In what follows, 11 point defects in crystals that contain gallium are compared by their maximum shift of a host atom, outward shift of the neighbours and gap between filled and empty levels, all calculated with PBE+D3(BJ) in VASP.

| crystal | crystal structure | defect | max. shift of a host atom (Å) | mean outward shift of neighbours (Å) | gap between filled and empty levels (eV) |
|---|---|---|---|---|---|
| GaIn3TeSe3 | P3m1 | In vacancy (site 1 of 3), cell of 31 atoms | 1.33 | -0.738 | 0.00 |
| GaIn3Se4 | P3m1 | Ga vacancy, cell of 31 atoms | 1.17 | -0.531 | 0.00 |
| Ga6In2Se5S3 | P3m1 | Se vacancy (site 5 of 5), cell of 47 atoms | 0.34 | -0.341 | 0.49 |
| Ga8Se7S | P1 | Ga vacancy (site 1 of 8), cell of 31 atoms | 1.33 | -0.297 | 0.00 |
| Ga7InSe8 | Cm | Ga vacancy (site 4 of 7), cell of 31 atoms | 1.30 | -0.286 | 0.00 |
| GaIn3Se2S2 | P3m1 | S vacancy (next to 3 In), cell of 31 atoms | 0.24 | -0.239 | 0.53 |
| Ga2SeS | P6_3mc | Se vacancy, −1.5% biaxial strain in the (0001) plane, cell of 31 atoms | 0.24 | -0.232 | 0.51 |
| GaIn3Se3S | P3m1 | In-on-Se antisite (site 1 of 3), cell of 32 atoms | 0.10 | -0.099 | 0.00 |
| GaIn5Te2Se4 | P3m1 | Se-on-Te antisite (site 2 of 2), cell of 36 atoms | 0.09 | -0.086 | 0.12 |
| Ga4TeSe2S | P3m1 | Se-on-S antisite, cell of 32 atoms | 0.05 | 0.050 | 0.58 |
| Ga4Te2SeS | P3m1 | S vacancy, cell of 31 atoms | 0.80 | 0.434 | 0.19 |

In general, a larger outward shift of the neighbours goes with a smaller maximum shift of a host atom, though not in every case. One exception is the S vacancy in Ga4Te2SeS: its outward shift of the neighbours is larger than that of the In-on-Se antisite in GaIn3Se3S (0.434 Å against -0.099 Å), yet its maximum shift of a host atom, 0.80 Å, is larger than that of the In-on-Se antisite in GaIn3Se3S, 0.10 Å. On average, the maximum shift of a host atom is 0.44 Å for the 7 crystals that contain sulfur, against 0.97 Å for the rest.